Table of change in volume per atom and distance to the site's neighbours for point defects in crystals that contain gallium

Using VASP 6.6.1 with PBEsol, the change in volume per atom and distance to the site's neighbours were computed for 12 point defects in crystals that contain gallium. The table below summarises the results.

| crystal | crystal structure | defect | change in volume (%) | mean distance to neighbours (Å) |
|---|---|---|---|---|
| GaBSb2 | P3m1 | 25% Pb | -0.54 | 3.000 |
| MgSc2Ga2 | P4/mbm | 12.5% Cd | 1.95 | 2.884 |
| Ga5Pd | I4/mcm | In-doped, cell of 24 atoms | 4.97 | 2.828 |
| Al2GaIn2Sb5 | Cm | 25% Hg | -0.66 | 2.776 |
| Ti5Ga3 | P6_3/mcm | 16.7% Zn | -0.26 | 2.759 |
| GaIn4As5 | R3m | Ge-doped, cell of 30 atoms | -0.02 | 2.588 |
| Cr3Ga | Pm-3n | 12.5% Ge | 0.10 | 2.535 |
| GaInN2 | R3m | 7.14% S | 4.51 | 2.394 |
| GaAlP2 | P3m1 | Zn-doped, cell of 36 atoms | -0.37 | 2.340 |
| Ga2In5N7 | R3m | 6.67% Ge | -1.14 | 1.904 |
| GaN | zinc blende | Al-doped, cell of 32 atoms | -0.49 | 1.897 |
| Ga5InN6 | P3m1 | Si-doped, cell of 36 atoms | -0.33 | 1.793 |

The distance to the site's neighbours ranged from 1.793 Å for Si-doped Ga5InN6 to 3.000 Å for GaBSb2 with 25% Pb. Within this table, the distance to the site's neighbours showed no consistent dependence on the change in volume per atom. The 4 crystals that contain nitrogen had a mean distance to the site's neighbours of 1.997 Å, compared with 2.714 Å for the others.